For 7 crystals of three elements, shear modulus, elastic constant C11, bulk modulus and mean nearest-neighbour distance were computed using PET-OMat-S in UPET, and the results are collected below.

| crystal | structure | shear modulus (GPa) | C11 (GPa) | bulk modulus (GPa) | mean nearest-neighbour distance (Å) |
|---|---|---|---|---|---|
| CoAuSn2 | R3 | 28.5 | 122 | 96.43 | 2.63 |
| Fe3Pd3Pt2 | P-4m2 | 62.3 | 189 | 142.06 | 2.71 |
| TiNbH4 | R-3m | 38.3 | 225 | 157.41 | 1.93 |
| TiCoCu2 | P4mm | 30.6 | 172 | 147.89 | 2.48 |
| Li2CdPb | Heusler | 12.6 | 37 | 31.80 | 2.97 |
| HfGe2Sn | R3m | 8.8 | 64 | 52.29 | 2.67 |
| FeNi2Pd | P4/mmm | 83.8 | 238 | 167.53 | 2.59 |

Crystals with a higher bulk modulus mostly have a smaller mean nearest-neighbour distance, though not in every case. Not every pair fits. Fe3Pd3Pt2 has 142.06 GPa for the bulk modulus and CoAuSn2 has 96.43 GPa, but the mean nearest-neighbour distance of Fe3Pd3Pt2 (2.71 Å) is larger than that of CoAuSn2 (2.63 Å). Of all entries, Li2CdPb has the largest mean nearest-neighbour distance (2.97 Å) and TiNbH4 the smallest (1.93 Å).